Using HSE06 in VASP, we obtained the band gaps of 10 crystals that contain silicon. The table shows them. Structural relaxation was done separately, with PBEsol. The mean atomic mass follows directly from the composition. It is not computed.

| crystal | mean atomic mass (u) | band gap (eV) |
|---|---|---|
| SiGe2SnO8 (Pm) | 35 | 3.6 |
| Si7Ge4Sn (Cm) | 50 | 0.8 |
| SiGe11 (Cm) | 69 | 0.8 |
| Zr2TiSiO8 (I-4m2) | 32 | 5.4 |
| Si6Ge (R3m) | 34 | 1.1 |
| SiSn3O8 (C2/m) | 43 | 3.2 |
| SiO2 (P3_121) | 20 | 7.7 |
| Si3PbC4 (Amm2) | 42 | 1.4 |
| HfSi3O8 (Immm) | 33 | 5.5 |
| Zr3SiO8 (Cmmm) | 36 | 4.1 |

The band gap largely runs against the mean atomic mass. Crystals with a higher mean atomic mass mostly show a smaller band gap. Compare SiSn3O8 with Si6Ge. The mean atomic mass of SiSn3O8 is higher, at 43 u against 34 u. But its band gap is larger, at 3.2 eV against 1.1 eV. The mean band gap is 4.9 eV among the 6 crystals that contain oxygen and 1.0 eV among the remaining ones.